Computed Debye temperature and volume per atom for a set of crystals that contain strontium

Each row of the table corresponds to one of 7 crystals that contain strontium and gives its Debye temperature and volume per atom. The values were calculated with r2SCAN+rVV10 using the unnamed plane-wave code.

| crystal | elastic Debye temperature (K) | volume per atom (Å³) |
|---|---|---|
| Sr2CuTeO6 (I4/m) | 439.03 | 12.408 |
| SrCaZr2O6 (Cmmm) | 615.05 | 13.481 |
| SrSb2O6 (P-31m) | 418.76 | 14.349 |
| SrSeO3 (P2_1/m) | 355.92 | 14.979 |
| SrBiSbO6 (P312) | 357.34 | 15.061 |
| BaSr3Si8 (R32) | 368.32 | 23.644 |
| Ba3SrSi8 (R32) | 352.56 | 24.686 |

As a rule, though not without exceptions, the crystals whose Debye temperature is higher are those whose volume per atom is smaller. Set against SrSeO3, BaSr3Si8 breaks the pattern: with 368.32 K its Debye temperature is higher than the 355.92 K of SrSeO3, but with 23.644 Å³ its volume per atom is larger than the 14.979 Å³ of SrSeO3. Among the crystals listed, the largest volume per atom belongs to Ba3SrSi8 (24.686 Å³) and the smallest volume per atom to Sr2CuTeO6 (12.408 Å³). Although the Debye temperature of SrSeO3 is close to that of Ba3SrSi8, at 355.92 K compared with 352.56 K, the two crystals have clearly different volumes per atom, 14.979 Å³ for SrSeO3 and 24.686 Å³ for Ba3SrSi8.

Not every crystal here is known to be makeable, since calculations of this kind do not settle that question, and some exist only on paper.